For a first look at crystals that contain indium, the table shows the band gaps of 6 of them, as calculated with rSCAN in GPAW. The crystal structures themselves come from an earlier relaxation with r2SCAN+D3(BJ), a separate method. One column is different from the rest: the mean atomic mass follows from the formula and is not a calculated result.

| crystal | band gap (eV) | mean atomic mass (u) |
|---|---|---|
| InS (P6_3/mmc) | 1.2 | 73 |
| InTe (P6_3/mmc) | 0.7 | 121 |
| In2TeSe (P-6m2) | 0.4 | 109 |
| In2TeSe (Cm) | 0.7 | 109 |
| InSe (P6_3/mmc) | 0.8 | 97 |
| In2SeS (P-3m1) | 1.0 | 85 |

Of all the crystals in the table, InS has the largest band gap, 1.2 eV, and In2TeSe (P-6m2) has the smallest, 0.4 eV. As a general tendency, the mean atomic mass is lower where the band gap is larger.

The trend is not followed by InTe and In2TeSe (P-6m2). The band gap of InTe is larger (0.7 eV, against 0.4 eV for In2TeSe (P-6m2)), while the mean atomic mass of InTe, at 121 u, is higher than the 109 u of In2TeSe (P-6m2). For InS 1.2 eV, InSe 0.8 eV, InTe 0.7 eV, where one element moves down its group and the rest stays the same, the band gap drops from each crystal to the next. If you take only the 3 crystals that contain tellurium, their band gap averages 0.6 eV, compared with 1.0 eV for the rest.